## Computed mean nearest-neighbour distance, minimum direct gap, electron affinity and ionisation energy of films that contain sulfur

Here are 8 films that contain sulfur. For each one we give the mean nearest-neighbour distance, minimum direct gap, electron affinity and ionisation energy, calculated with PBEsol in VASP.

| crystal | crystal structure | film | mean nearest-neighbour distance (Å) | minimum direct gap (eV) | electron affinity (eV) | ionisation energy (eV) |
|---|---|---|---|---|---|---|
| LiSbS2(001) | C2/c | 5.5 Å | 2.44 | 0.7 | 4.058 | 4.744 |
| ZrSnS4(110) | Imma | 10.3 Å | 2.45 | 1.1 | 5.103 | 6.205 |
| ZnAlPS(11-20) | R3m | 5.7 Å | 2.29 | 1.2 | 4.583 | 5.736 |
| MgPbS2(010) | Pmmn | 17.1 Å | 2.62 | 1.7 | 3.162 | 4.515 |
| Pb2SeS(11-20) | R-3m | 4.2 Å | 2.73 | 1.8 | 3.190 | 4.827 |
| LaSO(110) | Cmce | 10.7 Å | 2.21 | 1.9 | 1.781 | 3.539 |
| MgS2(11-20) | R-3m | 3.9 Å | 2.20 | 2.0 | 3.909 | 5.625 |
| ZnS(10-10) | wurtzite | 9.8 Å | 2.27 | 2.3 | 3.662 | 5.948 |

Compare the electron affinity with the ionisation energy. On the whole, a larger electron affinity comes with a higher ionisation energy. The tendency does not always hold. For LiSbS2(001) the electron affinity is 4.058 eV, for ZnS(10-10) it is 3.662 eV. The ionisation energy of LiSbS2(001) is 4.744 eV, which is lower than the 5.948 eV of ZnS(10-10). ZrSnS4(110) has the largest electron affinity in the table, at 5.103 eV. LaSO(110) has the smallest electron affinity, at 1.781 eV.